For 18 crystals that contain sulfur, the table gives the densities obtained from BEEF-vdW calculations in VASP 6.6.1. Mean atomic masses in the table follow directly from the formulas and are not results of the calculations.

```
crystal	mean atomic mass (u)	density (g/cm³)
CS2 (Pbcn)	25	1.3
InCuSeS (Pm)	72	5.0
Cu2ZnSnS4 (I-4)	55	4.4
Ti3NiS6 (R-3)	39	3.8
LiGaS2 (I-42d)	35	2.9
Cu2ZnSnS4 (I-42m)	55	4.4
TiS2 (R-3m)	37	2.8
CuInS2 (I-42d)	61	4.5
HfSiS4 (I4_1/amd)	56	4.4
ZnCuAgSnS4 (I-4)	60	4.5
PbSeS (Ima2)	106	6.6
AgHgSI (Pmma)	117	6.1
BaSrCu2S2F2 (P4mm)	57	5.0
MgCd5S6 (Cm)	65	4.1
GaCuS2 (I-42d)	49	4.2
Cu3AsS4 (P-43m)	49	4.2
ZnCu2SnSe2S2 (Fmm2)	67	4.9
Zn6Se5S (C2/m)	68	5.8
```

The density and the mean atomic mass tend to rise together: crystals with a higher density mostly show a higher mean atomic mass. With a density of 4.4 g/cm³, Cu2ZnSnS4 (I-4) exceeds MgCd5S6 (4.1 g/cm³) in this respect, yet the mean atomic mass of Cu2ZnSnS4 (I-4), 55 u, is lower than that of MgCd5S6, 65 u. Compared with Cu2ZnSnS4 (I-4), MgCd5S6 has heavier atoms but a lower density, since they take up more room (26.0 Å³ against 20.9 Å³ per atom). Likewise, BaSrCu2S2F2 has a higher density than CuInS2 (5.0 g/cm³ and 4.5 g/cm³, respectively), but the mean atomic mass of BaSrCu2S2F2 is lower, at 57 u against 61 u. More room per atom explains the result. With a volume per atom of 22.3 Å³ against 18.7 Å³ for BaSrCu2S2F2, CuInS2 is less dense even though its atoms are heavier. Among these crystals, PbSeS has the highest density, at 6.6 g/cm³, while CS2 has the lowest, at 1.3 g/cm³. Of the entries, 4 contain selenium, and their mean density is 5.6 g/cm³, compared with 4.0 g/cm³ for the remaining crystals.